**Table of crystals of space group I4/mmm that contain oxygen with effective electron mass, minimum direct gap and formation energy**

The effective electron mass, minimum direct gap and formation energy of 10 crystals of space group I4/mmm that contain oxygen are given below. Each value is a calculated result. The calculations used PBE in VASP.

```
crystal      electron mass (mₑ)  minimum direct gap (eV)  formation energy (eV/atom)
NaAgO                     0.527                    1.394                      -0.837
Sr4Sb2O                   0.223                    1.107                      -1.580
BaO2                      0.588                    2.337                      -1.923
Mg5Cd2O7                  0.264                    2.348                      -2.134
Ba4CdO5                   0.490                    1.731                      -2.139
Mg5Zn2O7                  0.299                    3.186                      -2.321
Mg4ZnO5                   0.338                    3.399                      -2.444
K2La2Hf3O10               1.563                    3.431                      -3.190
Sr3Zr2O7                  0.538                    3.414                      -3.192
Zr2HfO6                   0.882                    3.583                      -3.418
```

Crystals with a larger minimum direct gap mostly have a lower formation energy. This is a tendency, not a strict rule. An exception: NaAgO has a minimum direct gap of 1.394 eV, above the 1.107 eV of Sr4Sb2O. Its formation energy, -0.837 eV/atom, is higher than the -1.580 eV/atom of Sr4Sb2O. The highest formation energy belongs to NaAgO, with -0.837 eV/atom. The lowest belongs to Zr2HfO6, with -3.418 eV/atom.